## Crystals that contain iron: formation energy and net spin moment per atom

The formation energy and net spin moment per atom given here for 11 crystals that contain iron are computed values. They come from PBE calculations carried out with VASP 6.6.1. The mean atomic mass is derived from the formula of each crystal. It is not an output of the calculations.

| crystal | structure | formation energy (eV/atom) | net moment per atom (μB) | mean atomic mass (u) |
|---|---|---|---|---|
| GdGa2Fe | Cmmm | -0.41 | 2.20 | 88.14 |
| Fe2Pd | I4/mmm | 0.02 | 1.94 | 72.70 |
| Fe4PdRu | Cmme | 0.11 | 1.89 | 71.81 |
| La2FeCo17Ge8 | Fmmm | -0.27 | 0.57 | 68.45 |
| FeNi | CsCl type | 0.08 | 1.74 | 57.27 |
| BaFe2PbO6 | P4/mmm | -1.52 | 0.73 | 55.22 |
| Sc2Fe21B6 | Fm-3m | -0.24 | 1.42 | 45.78 |
| Mn3Fe2SiC | Cmcm | -0.17 | 0.70 | 45.23 |
| FeCo3B2 | Fmm2 | -0.26 | 0.89 | 42.38 |
| Fe5SiC2 | Fmm2 | 0.09 | 0.29 | 41.42 |
| YAl9Fe3 | C2/m | -0.39 | 0.25 | 38.41 |

The mean atomic mass generally increases with the net spin moment per atom. This holds for most, though not necessarily all, of the crystals. An example against the trend is Sc2Fe21B6. Its net spin moment per atom of 1.42 μB exceeds the 0.57 μB of La2FeCo17Ge8. Its mean atomic mass of 45.78 u is nonetheless lower than that of La2FeCo17Ge8, which is 68.45 u. The net spin moment per atom of GdGa2Fe is the largest in this set, at 2.20 μB. At the other end, YAl9Fe3 has a net spin moment per atom of 0.25 μB.